The mean nearest-neighbour distance and density of 14 crystals that contain vanadium are tabulated below. I obtained them from calculations with PET-MAD-S 1.6, carried out in UPET 0.3.1. The column with the mean atomic mass comes from the formula alone.

```
crystal	mean nearest-neighbour distance (Å)	mean atomic mass (u)	density (g/cm³)
V2CdO6 (C2/m)	1.7774	34.5	4.8
ZrVSi2 (P2_1/m)	2.4979	49.6	5.4
Hf2VAlO8 (I-4)	1.8281	46.9	7.6
Ta3V7Ge6 (P-62m)	2.5229	83.5	9.5
LiVS3 (R3c)	2.2151	30.8	2.9
VCoSi (Pnma)	2.3114	46.0	6.5
VAl (P4/mmm)	2.6449	39.0	4.6
VGaO4 (P2/c)	1.8046	30.8	5.3
VS2 (rutile)	2.3046	38.4	3.6
V4MoSi3 (I4/mcm)	2.4457	48.0	6.0
HfVGe (I4/mmm)	2.6448	100.7	10.2
VNi2 (Immm)	2.4909	56.1	8.4
TaNbVSbO10 (Pm)	1.8284	43.3	4.7
Li3VO4 (Pmn2_1)	1.8014	17.0	2.7
```

The mean nearest-neighbour distance ranges from 1.7774 Å for V2CdO6 to 2.6449 Å for VAl. The data show a positive link between mean nearest-neighbour distance and mean atomic mass, although some crystals may not follow it. Not every crystal fits. Compared with V4MoSi3, VAl has a larger mean nearest-neighbour distance (2.6449 Å versus 2.4457 Å) but a lower mean atomic mass (39.0 u versus 48.0 u). VAl and HfVGe differ little in mean nearest-neighbour distance (2.6449 Å versus 2.6448 Å) and clearly in mean atomic mass (39.0 u versus 100.7 u).